Work function and density of states near the Fermi level for films that contain cobalt

Listed here are 7 films that contain cobalt with their work function and density of states near the Fermi level. I obtained every value from PBEsol calculations run in GPAW 26.7.0.

```json
[
  {"crystal": "CoW2B2(100)", "crystal structure": "Immm", "film": "4.7 Å", "work function (eV)": 4.685, "DOS within 0.2 eV of the Fermi level (states/eV per atom)": 0.84},
  {"crystal": "CoNiB(110)", "crystal structure": "Fmmm", "film": "7.1 Å", "work function (eV)": 4.857, "DOS within 0.2 eV of the Fermi level (states/eV per atom)": 0.99},
  {"crystal": "FeCoNi(110)", "crystal structure": "I4mm", "film": "8.7 Å", "work function (eV)": 4.746, "DOS within 0.2 eV of the Fermi level (states/eV per atom)": 1.14},
  {"crystal": "CoPdO2(11-20)", "crystal structure": "R-3m", "film": "4.2 Å", "work function (eV)": 4.730, "DOS within 0.2 eV of the Fermi level (states/eV per atom)": 0.89},
  {"crystal": "Fe2Co3(001)", "crystal structure": "C2/m", "film": "4.0 Å", "work function (eV)": 4.430, "DOS within 0.2 eV of the Fermi level (states/eV per atom)": 0.99},
  {"crystal": "Co2P(010)", "crystal structure": "Pnma", "film": "5.2 Å", "work function (eV)": 4.981, "DOS within 0.2 eV of the Fermi level (states/eV per atom)": 1.32},
  {"crystal": "Co2PtIr(100)", "crystal structure": "I-4m2", "film": "3.7 Å", "work function (eV)": 5.228, "DOS within 0.2 eV of the Fermi level (states/eV per atom)": 1.59}
]
```

The work function ranges from 4.430 eV for Fe2Co3(001) to 5.228 eV for Co2PtIr(100). As a rule, a higher density of states near the Fermi level goes with a larger work function in this table, with some exceptions. Fe2Co3(001) goes against this. Its density of states near the Fermi level is higher than that of CoPdO2(11-20) (0.99 states/eV per atom against 0.89 states/eV per atom), yet its work function is smaller (4.430 eV against 4.730 eV).